A table of band gaps for crystals of space group Imm2

Below are the band gaps of 10 crystals of space group Imm2. They come from LDA calculations in Quantum ESPRESSO. The structures come from an earlier relaxation with PBEsol. The mean atomic mass comes from the chemical formula, not from the calculations.

| crystal | mean atomic mass (u) | band gap (eV) |
|---|---|---|
| SrCaTi2O6 | 31.94 | 2.137 |
| YScInN3 | 48.45 | 1.098 |
| YScGaN3 | 40.93 | 0.849 |
| YScAlN3 | 33.81 | 0.459 |
| Si2Sn | 58.29 | 0.193 |
| In2Se3 | 93.31 | 0.000 |
| TaNbN2 | 75.47 | 0.000 |
| ZrHf2CN2 | 81.37 | 0.000 |
| HfTiWN3 | 75.37 | 0.000 |
| Au2GeS3 | 93.79 | 0.000 |

Mean atomic mass and band gap mostly run in opposite directions. A higher mean atomic mass usually comes with a smaller band gap. YScInN3 and YScAlN3 go against this trend. The mean atomic mass of YScInN3 is higher (48.45 u against 33.81 u). Yet its band gap is larger: 1.098 eV against 0.459 eV. Consider YScAlN3 0.459 eV, YScGaN3 0.849 eV, YScInN3 1.098 eV. Here one element is replaced by the next one down its group. Each step raises the band gap.